**Calculated minimum direct gaps for crystals that contain aluminium**

The table gives calculated values of the minimum direct gaps for 15 crystals that contain aluminium. The calculations were done in ABINIT with PBE. For the relaxation of the crystal structures, PBEsol was used, a different method from the one behind these values. It should be said that the mean atomic mass is taken from the formula and not from the calculations.

```
crystal            minimum direct gap (eV)  mean atomic mass (u)
ScAl3O6 (R-3)                         5.26                 22.19
LaYAl2O6 (Imm2)                       4.23                 37.78
SrZrAl2O6 (R32)                       3.59                 32.88
AlH3 (Pnnm)                           3.40                  7.50
Al6AsP5 (P3m1)                        2.25                 32.64
AlGaCu2O4 (P-3m1)                     2.11                 35.97
Al4C3 (R-3m)                          1.98                 20.57
Al3As2P (I-4m2)                       1.82                 43.63
ScAlN2 (P-3m1)                        1.38                 24.99
AlAgAs2P2 (C2)                        1.20                 57.77
AlInCu2O4 (P2/m)                      1.14                 41.61
AlInAsP (R3m)                         0.80                 61.92
Sr3NbAlO7 (I4mm)                      0.72                 41.23
InAlSb2 (P3m1)                        0.44                 96.33
AlGaSbAs (P3m1)                       0.30                 73.35
```

In most cases, a crystal with a higher mean atomic mass has a smaller minimum direct gap. LaYAl2O6 departs from this tendency: its mean atomic mass is higher than that of Al4C3 (37.78 u against 20.57 u), yet its minimum direct gap is larger (4.23 eV against 1.98 eV). The mean minimum direct gap is 0.79 eV for the 3 crystals that contain indium and 2.35 eV for the others. The calculations describe the crystals as they would be, but they do not show whether all of them can be made. Some exist only on paper.